Given: the volume per atom, density of states near the Fermi level and density of 9 crystals of space group P3m1, as calculated with r2SCAN+rVV10 in VASP. The mean atomic mass is not a calculated result. It follows from the formula.

| crystal | volume per atom (Å³) | DOS within 0.2 eV of the Fermi level (states/eV per atom) | density (g/cm³) | mean atomic mass (u) |
|---|---|---|---|---|
| Ga2In2SbN3 | 17.0 | 0.14 | 6.505 | 66.61 |
| MoSnTe4 | 29.3 | 0.55 | 6.842 | 120.84 |
| HfNbTe3S | 26.9 | 0.51 | 7.048 | 114.38 |
| GaBAsN | 14.1 | 0.21 | 4.999 | 42.37 |
| HgGeSe | 25.0 | 0.15 | 7.795 | 117.40 |
| ReSnTe4 | 28.7 | 0.78 | 7.870 | 135.89 |
| Hf2NbC2N | 11.7 | 0.24 | 11.498 | 81.32 |
| Hf2TaSe4S2 | 23.2 | 0.29 | 7.300 | 101.99 |
| GaInAsN | 18.9 | 0.23 | 6.016 | 68.37 |

At 29.3 Å³, the volume per atom of MoSnTe4 is the largest. At 11.7 Å³, that of Hf2NbC2N is the smallest. Where the volume per atom is larger, the mean atomic mass tends to be higher as well. An exception: Ga2In2SbN3 has a larger volume per atom than Hf2NbC2N (17.0 Å³ against 11.7 Å³), and still its mean atomic mass of 66.61 u is lower than that of Hf2NbC2N, 81.32 u. The mean volume per atom is 15.4 Å³ among the 4 crystals that contain nitrogen and 26.6 Å³ among the rest.